The table lists the density, mean nearest-neighbour distance and minimum direct gap of 6 crystals that contain phosphorus, calculated with PBE+SOC in VASP 6.6.1.

```
crystal    structure  density (g/cm³)  mean nearest-neighbour distance (Å)  minimum direct gap (eV)
BP       zinc blende             2.95                               1.9686                     3.35
AlP      zinc blende             2.31                               2.3840                     3.07
GaP      zinc blende             4.01                               2.3840                     1.55
AlBPN           P3m1             2.96                               1.7769                     1.29
InP      zinc blende             4.58                               2.5792                     0.42
GaBPN           P3m1             4.33                               1.7862                     0.41
```

In the table, GaBPN has the smallest minimum direct gap, 0.41 eV, and BP the largest, 3.35 eV. A higher density mostly goes with a smaller minimum direct gap. The trend does not hold for BP compared with AlP. With a density of 2.95 g/cm³ against 2.31 g/cm³, BP still has the larger minimum direct gap, 3.35 eV against 3.07 eV. Within one group, the minimum direct gap falls with each heavier member of the series BP 3.35 eV, AlP 3.07 eV, GaP 1.55 eV, InP 0.42 eV.